## Films that contain tantalum: density of states near the Fermi level and work function

Below are 7 films that contain tantalum with their density of states near the Fermi level and work function. The values come from LDA calculations in GPAW. Before these calculations, the structures were relaxed with PBE.

```
crystal	crystal structure	film	DOS within 0.2 eV of the Fermi level (states/eV per atom)	work function (eV)
TaNb2C3(001)	I4/mmm	13.4 Å	0.3	4.02
TaN(10-10)	P-62m	15.1 Å	0.4	4.26
TaNb2N3(10-10)	–	8 Å, Ta at the surface	0.5	4.23
ScTaGe4(110)	F222	8.9 Å	0.5	4.11
TaVC2(10-10)	R-3m	4.4 Å	0.6	4.75
TaNbAsP(010)	Imm2	5.1 Å	1.0	4.69
TaW(110)	CsCl type	4.6 Å	1.3	4.86
```

Of all the entries, TaW(110) has the highest density of states near the Fermi level, at 1.3 states/eV per atom. The lowest is that of TaNb2C3(001), at 0.3 states/eV per atom. On the whole, the work function is larger where the density of states near the Fermi level is higher. The tendency does not hold for ScTaGe4(110) and TaN(10-10). Although ScTaGe4(110) has the higher density of states near the Fermi level of the two (0.5 states/eV per atom, 0.4 states/eV per atom), its work function of 4.11 eV is smaller than the 4.26 eV of TaN(10-10).